### Calculated band gap and effective electron mass of crystals that contain scandium

The table that follows reports the band gap and effective electron mass of 14 crystals that contain scandium, each calculated with PBE in VASP. The calculations do not establish that every crystal listed here can be made, and a few of them exist only on paper.

| crystal | structure | band gap (eV) | electron mass (mₑ) |
|---|---|---|---|
| Sc2ZrGeO7 | Cmc2_1 | 1.838 | 2.406 |
| LaSc2AlO6 | P3m1 | 3.045 | 1.971 |
| Sc3TaO7 | C222_1 | 3.424 | 1.487 |
| Ca2Sc2O5 | Ima2 | 3.634 | 0.608 |
| Sc2Al3InN6 | Cm | 1.664 | 0.526 |
| BaSc2HfO6 | R32 | 2.780 | 0.498 |
| Sc2ZnO4 | spinel | 2.961 | 0.423 |
| Sc4GaInN6 | Pmmm | 1.002 | 0.402 |
| Sc2BN3 | P6_3mc | 2.057 | 0.366 |
| ScAl2InCd2O8 | Pm | 1.567 | 0.301 |
| Y4ScInN6 | Cm | 0.678 | 0.297 |
| Y2ScIn3N6 | Pm | 0.821 | 0.289 |
| ScAl2BP4 | P3m1 | 0.819 | 0.249 |
| ScInN2 | P-1 | 1.225 | 0.165 |

Crystals with a larger band gap tend to have a larger effective electron mass as well. An exception is Ca2Sc2O5: its band gap is larger than that of Sc2ZrGeO7 (3.634 eV against 1.838 eV), yet its effective electron mass is smaller (0.608 mₑ against 2.406 mₑ). Another case that runs against the trend involves ScInN2 and Y4ScInN6. Although the band gap of ScInN2 is larger (1.225 eV versus 0.678 eV), its effective electron mass (0.165 mₑ) is smaller than that of Y4ScInN6 (0.297 mₑ).